# Band gaps of crystals of space group R3m that contain selenium

Calculated values of the band gaps for 11 crystals of space group R3m that contain selenium are collected in the table. The calculations used PBEsol in GPAW 26.7.0. The crystal structures were relaxed beforehand with PBE, a different method from the one used for these values. Mean atomic masses come straight from the formula, not from the calculations. Whether each of these crystals can be made is not shown by calculations of this kind, and a few of them exist only on paper.

| crystal | mean atomic mass (u) | band gap (eV) |
|---|---|---|
| ZnCdSe2 | 84 | 0.483 |
| Zn3Hg2Se2S3 | 85 | 0.000 |
| MgCd4Se5 | 87 | 0.609 |
| Zn3Be2Te3Se2 | 75 | 0.742 |
| HgPbSeS | 130 | 0.000 |
| Zn2SeS | 60 | 1.223 |
| GaAuSeS | 94 | 0.000 |
| MgHgSe2 | 96 | 0.210 |
| CdHgTeSe | 130 | 0.000 |
| Rb3KSeS4 | 56 | 1.437 |
| ZnCd4Se5 | 91 | 0.383 |

Grouping the crystals helps here: the 4 that contain mercury have a mean band gap of 0.052 eV, the rest a mean of 0.697 eV. In most cases, a crystal with a larger band gap has a lower mean atomic mass. Compare MgHgSe2 with Zn3Hg2Se2S3. The band gap of MgHgSe2 is larger (0.210 eV against 0.000 eV), while its mean atomic mass is higher (96 u against 85 u).